## Computed density, mean nearest-neighbour distance and minimum direct gap of crystals that contain hydrogen

We calculated the density, mean nearest-neighbour distance and minimum direct gap of 9 crystals that contain hydrogen with AM05, using SIESTA 5.4.2, and collected the results in the table below.

| crystal | structure | density (g/cm³) | mean nearest-neighbour distance (Å) | minimum direct gap (eV) |
|---|---|---|---|---|
| LiHS | Pcca | 1.373 | 1.760 | 3.36 |
| K2PtH6 | Fm-3m | 3.409 | 1.928 | 4.15 |
| LiH | rock salt | 0.811 | 2.011 | 2.79 |
| Ba2PtH6 | Cmce | 6.231 | 2.096 | 1.61 |
| SrH2 | fluorite | 2.980 | 2.531 | 2.79 |
| CsPH2O4 | P2_1/m | 3.263 | 1.478 | 5.54 |
| LiHS | Pmc2_1 | 1.373 | 1.760 | 3.40 |
| RbKH2 | P4/mmm | 2.058 | 2.944 | 2.77 |
| NaHO | R3m | 2.194 | 1.394 | 3.42 |

Looking at the minimum direct gap, CsPH2O4 comes out on top with 5.54 eV, and Ba2PtH6 comes last with 1.61 eV. Broadly speaking, the crystals whose minimum direct gap is larger are the ones whose mean nearest-neighbour distance is smaller. The trend does not hold for K2PtH6 and LiHS (Pcca). The minimum direct gap is 4.15 eV for K2PtH6 and 3.36 eV for LiHS (Pcca), while the mean nearest-neighbour distance is 1.928 Å for K2PtH6, which is larger than the 1.760 Å of LiHS (Pcca). The minimum direct gap barely differs between LiH (2.79 eV) and RbKH2 (2.77 eV), yet the mean nearest-neighbour distance is 2.011 Å for the first and 2.944 Å for the second.